# Calculated density and volume per atom of crystals of two elements

I calculated density and volume per atom for 8 crystals of two elements with RPBE+D3(BJ), using the unnamed plane-wave code. The results are collected in the table below. The mean atomic mass is not a result of the calculations. It follows directly from the formula.

\begin{tabular}{lrrr}
\hline
crystal & density (g/cm³) & mean atomic mass (u) & volume per atom (Å³) \\
\hline
FePt (P4/mmm) & 16.9 & 125 & 12.33 \\
NbC (rock salt) & 8.7 & 52 & 9.97 \\
PbF2 (fluorite) & 8.1 & 82 & 16.68 \\
SnO2 (rutile) & 7.0 & 50 & 11.87 \\
CoO (rock salt) & 6.5 & 37 & 9.63 \\
TiC (rock salt) & 5.6 & 30 & 8.88 \\
MgO (rock salt) & 4.0 & 20 & 8.47 \\
LiF (CsCl type) & 3.0 & 13 & 7.21 \\
\hline
\end{tabular}

Crystals with a higher mean atomic mass mostly have a larger volume per atom as well. FePt and PbF2 are an exception. FePt has the higher mean atomic mass (125 u against 82 u). Yet its volume per atom is smaller, at 12.33 Å³ against 16.68 Å³. The largest value of volume per atom in this set, 16.68 Å³, is that of PbF2. The smallest, 7.21 Å³, is that of LiF.